This table holds distance to the site's neighbours and substitution energy of 8 hafnium-doped crystals, each computed with LDA using VASP 6.6.1.

| crystal | crystal structure | defect | mean distance to neighbours (Å) | substitution energy (eV) |
|---|---|---|---|---|
| TiCr2 | cubic Laves | Hf-doped, cell of 24 atoms | 2.8448 | 0.1 |
| La3YAs4 | I4/mmm | Hf-doped, cell of 32 atoms | 2.8235 | 1.4 |
| Y2Ni2SiTe | R3m | Hf-doped, cell of 24 atoms | 2.7968 | 0.5 |
| ScNbCo2Sb2 | R3m | Hf-doped, cell of 24 atoms | 2.7952 | 0.9 |
| YScN2 | P3m1 | Hf-doped, cell of 36 atoms | 2.2255 | -1.1 |
| TaNbVN3 | P3m1 | Hf-doped, cell of 24 atoms | 2.2177 | -0.2 |
| Sc2VN3 | P-3m1 | Hf-doped, cell of 24 atoms | 2.1532 | -1.5 |
| GaInO3 | R3c | Hf-doped, cell of 40 atoms | 2.0863 | -4.2 |

Crystals with a larger distance to the site's neighbours mostly have a higher substitution energy. Not every pair follows this. For Hf-doped TiCr2 the distance to the site's neighbours is 2.8448 Å, for Hf-doped ScNbCo2Sb2 it is 2.7952 Å, yet the substitution energy of Hf-doped TiCr2, at 0.1 eV, is lower than the 0.9 eV of Hf-doped ScNbCo2Sb2.